**The surface energy, minimum direct gap, ionisation energy and electron affinity of some films that contain sulfur**

The table lists the surface energy, minimum direct gap, ionisation energy and electron affinity of 9 films that contain sulfur. All values were calculated with r2SCAN in VASP 6.6.1.

```
crystal	crystal structure	film	surface energy (J/m²)	minimum direct gap (eV)	ionisation energy (eV)	electron affinity (eV)
Cd2SeS(10-10)	P6_3mc	7.3 Å	0.42	1.47	5.92	4.4
Cd3SeS2(11-20)	P-3m1	3.9 Å	0.49	1.35	5.53	4.2
ZnCu2GeSe2S2(010)	Pmn2_1	13.2 Å	0.21	0.92	5.02	4.1
Cd4Te2SeS(11-20)	R3m	11.0 Å	0.26	1.58	5.67	4.1
Pb4Te2SeS(010)	C2/m	8.8 Å	0.27	1.43	4.88	3.5
Pb2SeS(100)	Pmn2_1	4.3 Å	0.21	2.02	4.96	3.1
ZrS2(100)	Pca2_1	9.6 Å	1.03	1.68	4.46	3.0
MgPbS2(010)	Pmmn	11.4 Å	0.14	2.22	4.74	2.8
K2S3(100)	Cmc2_1	3.6 Å	0.32	2.32	4.93	2.6
```

The ionisation energy is highest for Cd2SeS(10-10), at 5.92 eV. It is lowest for ZrS2(100), at 4.46 eV. Crystals with a higher ionisation energy mostly have a larger electron affinity as well. This is a trend, not a strict rule.

An exception is K2S3(100). Its ionisation energy is higher than that of ZrS2(100), at 4.93 eV against 4.46 eV. Its electron affinity is smaller, though, at 2.6 eV against 3.0 eV. For ionisation energy, Pb4Te2SeS(010) and K2S3(100) are almost equal (4.88 eV and 4.93 eV). For electron affinity, they are clearly apart (3.5 eV and 2.6 eV).